## Calculated density of states near the Fermi level, change in volume per atom and distance to the site's neighbours for point defects in crystals that contain tin

We calculated density of states near the Fermi level, change in volume per atom and distance to the site's neighbours for 13 point defects in crystals that contain tin. The method was r2SCAN and the program was VASP 6.6.1. The results are collected in the table below.

| crystal | crystal structure | defect | DOS within 0.4 eV of the Fermi level (states/eV per atom) | change in volume (%) | mean distance to neighbours (Å) |
|---|---|---|---|---|---|
| Si3Sn2 | R3m | 16.7% P | 0.29 | 0.18 | 2.50 |
| Nb2SnC | P6_3/mmc | 25% Sb | 0.47 | 0.20 | 3.10 |
| SiGeSn2 | R3m | 6.25% Sb | 0.18 | 0.78 | 2.68 |
| Sn | P6_3/mmc | 3.12% P | 0.13 | -1.20 | 2.69 |
| Si4GeSn3 | P2 | 25% Bi | 0.17 | 10.52 | 2.80 |
| AuSn | NiAs type | 6.25% Pd | 0.35 | -1.53 | 2.82 |
| NiCuPdSn | Pmmm | 25% Ag | 0.44 | 1.35 | 2.75 |
| CuAg2Sn | Pmmn | 25% In | 0.27 | -0.55 | 2.90 |
| Cu5AuSn2 | Amm2 | 12.5% As | 0.25 | -0.86 | 2.78 |
| Hf2SnC | P6_3/mmc | Al-doped, cell of 32 atoms | 0.33 | -0.70 | 3.18 |
| ScSn3 | P6_3/mmc | 16.7% Lu | 0.54 | 0.67 | 3.30 |
| Ge2Sn | P3m1 | As-doped, cell of 24 atoms | 0.12 | 1.00 | 2.63 |
| Si3Sn | P-6m2 | Sb-doped, cell of 32 atoms | 0.12 | 1.84 | 2.63 |

- A useful pair is NiCuPdSn with 25% Ag and Cu5AuSn2 with 12.5% As. Their distance to the site's neighbours is almost equal (2.75 Å and 2.78 Å), but the density of states near the Fermi level is 0.44 states/eV per atom for NiCuPdSn with 25% Ag and 0.25 states/eV per atom for Cu5AuSn2 with 12.5% As.
- Most crystals with a larger distance to the site's neighbours also have a higher density of states near the Fermi level. This is a tendency, not a strict rule.
- Sn with 3.12% P and Si3Sn2 with 16.7% P go against this tendency. Sn with 3.12% P has the larger distance to the site's neighbours of the two (2.69 Å and 2.50 Å), but its density of states near the Fermi level of 0.13 states/eV per atom is lower than that of Si3Sn2 with 16.7% P, which is 0.29 states/eV per atom.
- Averaged over the 3 crystals that contain germanium, the density of states near the Fermi level is 0.16 states/eV per atom. Averaged over all other crystals, it is 0.32 states/eV per atom.